The table below lists the effective hole mass and effective electron mass of 7 crystals of four elements, calculated with optB88-vdW in SIESTA 5.4.2. The crystal structures had been relaxed with PBE+D3(BJ) before these calculations were carried out. The mean atomic mass is not a result of the calculations. It follows directly from the chemical formula.

| crystal | hole mass (mₑ) | electron mass (mₑ) | mean atomic mass (u) |
|---|---|---|---|
| HfZnAl2O6 (P-3m1) | 1.760 | 1.6 | 39.4 |
| ZnAl2SiO6 (P-3m1) | 1.406 | 0.5 | 24.3 |
| MgAl2SiO6 (P-3m1) | 1.300 | 0.5 | 20.2 |
| NbAlAs2Br2 (Pm) | 0.702 | 0.5 | 71.6 |
| Al4TeSeS2 (P3m1) | 0.321 | 0.6 | 47.3 |
| BiSbTe2S (R3m) | 0.149 | 0.3 | 123.6 |
| BiSbTeSe2 (R3m) | 0.121 | 0.1 | 123.3 |

If the crystals are compared in pairs, the one with the higher mean atomic mass usually has the smaller effective hole mass. Compare HfZnAl2O6 with MgAl2SiO6: HfZnAl2O6 has the higher mean atomic mass (39.4 u against 20.2 u) but the larger effective hole mass (1.760 mₑ against 1.300 mₑ).